## Calculated density, band gap and effective electron mass for crystals that contain oxygen

In this example, the unnamed code and PBE were used to calculate the density, band gap and effective electron mass for 13 crystals that contain oxygen, and the results are collected in the table below.

```
crystal             density (g/cm³)  band gap (eV)  electron mass (mₑ)
ZnGe2O5 (Cmcm)                 5.40            1.2                 0.2
HfTiGe2O6 (P4/mmm)             6.04            1.1                 0.3
Al3InO6 (R-3)                  4.94            3.5                 0.3
HgSO4 (Pmn2_1)                 5.88            1.4                 0.4
MoTeO6 (Cmmm)                  4.41            0.7                 0.4
Sr4ZrSn3O12 (P4/m)             5.95            2.7                 0.4
ScAl2GaO6 (R3)                 4.46            4.5                 0.4
Na3PO4 (I-42m)                 2.42            3.8                 0.5
VAgO3 (Fd-3m)                  5.54            0.6                 0.5
Li2TaVO6 (R-3)                 5.62            1.4                 0.6
Sr3Nb2CdO9 (P-3m1)             5.44            3.0                 0.9
Lu4Ti3O12 (R-3)                7.94            2.7                 1.5
WPb3BrClO5 (Cmcm)              7.61            2.5                 1.7
```

Among these crystals, ScAl2GaO6 has the largest band gap (4.5 eV). The smallest value, 0.6 eV, is found for VAgO3. Next, look at density against band gap. Here the values do not follow any clear pattern. Even with almost the same density, 5.54 g/cm³ for VAgO3 and 5.44 g/cm³ for Sr3Nb2CdO9, these two crystals differ clearly in band gap, at 0.6 eV and 3.0 eV. These results do not tell us which of the crystals can be made. Some of them have only ever existed on paper.